Distance to the site's neighbours and change in volume per atom for a set of point defects in crystals that contain bismuth

The table below lists the calculated distance to the site's neighbours and change in volume per atom of 9 point defects in crystals that contain bismuth, obtained with MACE-MPA-0+D3(BJ) in MACE.

| crystal | crystal structure | defect | mean distance to neighbours (Å) | change in volume (%) |
|---|---|---|---|---|
| Bi4Se3 | R-3m | Te-doped, +0.8% biaxial strain in the (0001) plane, cell of 28 atoms | 3.17 | 0.886 |
| BiSbTe2Se | R3m | 25% Ge | 2.99 | -1.002 |
| Bi2S3 | R-3m | 16.7% Sb | 2.99 | 2.470 |
| Bi4Te3 | R-3m | 16.7% P | 2.97 | -4.729 |
| BiSb3Te3S3 | R3m | Pb-doped, cell of 30 atoms | 2.94 | 0.700 |
| BiSb3Te5S | R3m | As-doped, cell of 40 atoms | 2.77 | -0.907 |
| Bi2SO5 | Aem2 | Sn-doped, cell of 32 atoms | 2.46 | -1.958 |
| Pt2Bi2O7 | Fd-3m | Cd-doped, cell of 44 atoms | 2.45 | -1.216 |
| GeBi2O5 | Cmc2_1 | Sb-doped, cell of 32 atoms | 1.95 | 2.854 |

Plotted against each other, distance to the site's neighbours and change in volume per atom would show no clear trend in this table. Both Bi2S3 with 16.7% Sb and Bi4Te3 with 16.7% P have close values of distance to the site's neighbours (2.99 Å and 2.97 Å), yet Bi2S3 with 16.7% Sb has a change in volume per atom of 2.470 % and Bi4Te3 with 16.7% P one of -4.729 %.